For 12 crystals that contain gallium, the estimated Vickers hardness and elastic constant C13 given here were computed at the MACE-MPA-0 level using MACE.

```
crystal,structure,estimated Vickers hardness (GPa),C13 (GPa)
Al3Ga3In2N8,P-4,14.0,135.64
GaInSb2,R3m,3.2,24.81
Ga3SbAs2,P3m1,4.0,26.81
Al3Ga2InN6,P31m,14.7,78.07
Al4GaSb5,R3m,3.8,30.38
Ga3In2Sb5,R3m,3.2,25.55
AlGa3SbP3,P3m1,5.2,41.27
GaIn3As4,P3m1,3.6,28.63
Ga3In2N5,R3m,9.6,62.46
AlGa3In4N8,P-4,9.6,109.96
GaIn2AsP2,P3m1,4.1,37.82
Al2Ga4As5P,P3m1,5.3,41.20
```

In general, the estimated Vickers hardness rises with the elastic constant C13, though not in every case. Al3Ga3In2N8 and Al3Ga2InN6 run counter to this tendency. Al3Ga3In2N8 has the higher elastic constant C13 of the two, 135.64 GPa against 78.07 GPa, but a lower estimated Vickers hardness, 14.0 GPa against 14.7 GPa.

Calculations of this kind do not show whether all of these crystals can be made, and some of them exist only on paper.